### Density, Young's modulus and Poisson's ratio for a set of crystals of three elements

The following 9 crystals of three elements were calculated with PET-OMat-S in UPET, and the table gives their density, Young's modulus and Poisson's ratio. Unlike the other columns, the mean atomic mass is obtained from the formula and not computed.

<table>
<tr><th>crystal</th><th>mean atomic mass (u)</th><th>density (g/cm³)</th><th>Young's modulus (GPa)</th><th>Poisson's ratio</th></tr>
<tr><td>NiAgRu2 (R-3m)</td><td>92.18</td><td>10.9</td><td>222</td><td>0.31</td></tr>
<tr><td>HfGe5Pb4 (I-4)</td><td>137.04</td><td>7.0</td><td>31</td><td>0.37</td></tr>
<tr><td>AlB3As4 (Amm2)</td><td>44.89</td><td>4.5</td><td>177</td><td>0.21</td></tr>
<tr><td>BeWO4 (F-43m)</td><td>42.81</td><td>3.4</td><td>77</td><td>0.34</td></tr>
<tr><td>Co6AgIr (P-3m1)</td><td>81.71</td><td>11.1</td><td>171</td><td>0.33</td></tr>
<tr><td>Pd5PtSi3 (Amm2)</td><td>90.16</td><td>10.3</td><td>146</td><td>0.36</td></tr>
<tr><td>Zr2CrSi6 (C222)</td><td>44.77</td><td>4.9</td><td>209</td><td>0.23</td></tr>
<tr><td>GeSnO4 (F-43m)</td><td>42.56</td><td>2.8</td><td>49</td><td>0.41</td></tr>
<tr><td>TaW3Si8 (Immm)</td><td>79.76</td><td>9.5</td><td>365</td><td>0.20</td></tr>
</table>

At the upper end of the Young's modulus range is TaW3Si8 with 365 GPa. At the lower end is HfGe5Pb4 with 31 GPa. A higher Poisson's ratio mostly goes with a lower Young's modulus in this set. NiAgRu2 and AlB3As4 do not follow this tendency. NiAgRu2 has the higher Poisson's ratio (0.31 against 0.21), but its Young's modulus (222 GPa) is higher than that of AlB3As4 (177 GPa).